Using SIESTA, PBEsol calculations were carried out for 14 crystals of four elements. The table holds their calculated effective hole mass and volume per atom.

| crystal | structure | hole mass (mₑ) | volume per atom (Å³) |
|---|---|---|---|
| Li2AlGaO4 | C222_1 | 2.7 | 11.0 |
| K2CaSiO4 | I-42m | 2.4 | 15.9 |
| Ba3Hf2PbO9 | P4/mmm | 1.6 | 14.9 |
| YAl2InO6 | P-3m1 | 1.6 | 11.4 |
| KLaZr2O6 | Amm2 | 1.4 | 14.0 |
| KScHf2O6 | I-42m | 1.2 | 12.5 |
| ScAl4GaN6 | P3m1 | 0.9 | 11.3 |
| TaNbTl6Se8 | P-43m | 0.7 | 30.0 |
| K5SrCaP3 | I-4m2 | 0.7 | 31.7 |
| LaTlAsCl | R3m | 0.6 | 31.3 |
| Cs2AgBiCl6 | Fm-3m | 0.4 | 30.8 |
| Rb2CdPbCl6 | P4/mmm | 0.2 | 31.2 |
| ZnCd3Te2Se2 | Pm | 0.2 | 30.2 |
| AlGaInAs3 | C222_1 | 0.1 | 24.8 |

- Crystals with a larger effective hole mass mostly had a smaller volume per atom.
- An exception appeared between K5SrCaP3 and AlGaInAs3. The effective hole mass was 0.7 mₑ for K5SrCaP3 and 0.1 mₑ for AlGaInAs3, but the volume per atom was 31.7 Å³ and 24.8 Å³, so the volume per atom of K5SrCaP3 was larger.
- A further departure was recorded for K2CaSiO4 relative to ScAl4GaN6. Its effective hole mass was larger (2.4 mₑ against 0.9 mₑ), and its volume per atom was nevertheless larger (15.9 Å³ against 11.3 Å³).